Summary of mean nearest-neighbour distance and maximum zone-centre phonon frequency without LO shift for crystals of space group P-42m

The table below lists the mean nearest-neighbour distance and maximum zone-centre phonon frequency without LO shift of 11 crystals of space group P-42m, calculated at the PBE level with the unnamed code. Unlike the other columns, the mean atomic mass is fixed by the formula and not calculated.

<table>
<tr><th>crystal</th><th>mean nearest-neighbour distance (Å)</th><th>max. phonon at Γ, no LO shift (cm⁻¹)</th><th>mean atomic mass (u)</th></tr>
<tr><td>GeSnC14</td><td>1.68</td><td>1181</td><td>22.47</td></tr>
<tr><td>ScAlB2N4</td><td>1.74</td><td>854</td><td>18.70</td></tr>
<tr><td>ScAlIn2N4</td><td>2.02</td><td>630</td><td>44.70</td></tr>
<tr><td>NaCa2LaTi4O12</td><td>2.07</td><td>800</td><td>31.28</td></tr>
<tr><td>Y2ScAlN4</td><td>2.07</td><td>588</td><td>38.22</td></tr>
<tr><td>Si14GeC</td><td>2.24</td><td>603</td><td>29.86</td></tr>
<tr><td>Li6WGeS8</td><td>2.31</td><td>473</td><td>34.66</td></tr>
<tr><td>Li6WSnS8</td><td>2.38</td><td>472</td><td>37.54</td></tr>
<tr><td>Si14GePb</td><td>2.40</td><td>477</td><td>42.06</td></tr>
<tr><td>Si6GeSn</td><td>2.42</td><td>457</td><td>44.98</td></tr>
<tr><td>GeSnPb6</td><td>2.90</td><td>155</td><td>179.32</td></tr>
</table>

Broadly, mean nearest-neighbour distance and maximum zone-centre phonon frequency without LO shift move in opposite directions: where the mean nearest-neighbour distance is larger, the maximum zone-centre phonon frequency without LO shift is usually lower. NaCa2LaTi4O12 and ScAlIn2N4 are an exception: the mean nearest-neighbour distance of NaCa2LaTi4O12 is larger (2.07 Å against 2.02 Å), but its maximum zone-centre phonon frequency without LO shift of 800 cm⁻¹ is higher than that of ScAlIn2N4 (630 cm⁻¹). The mean nearest-neighbour distance ranges from 1.68 Å for GeSnC14 to 2.90 Å for GeSnPb6.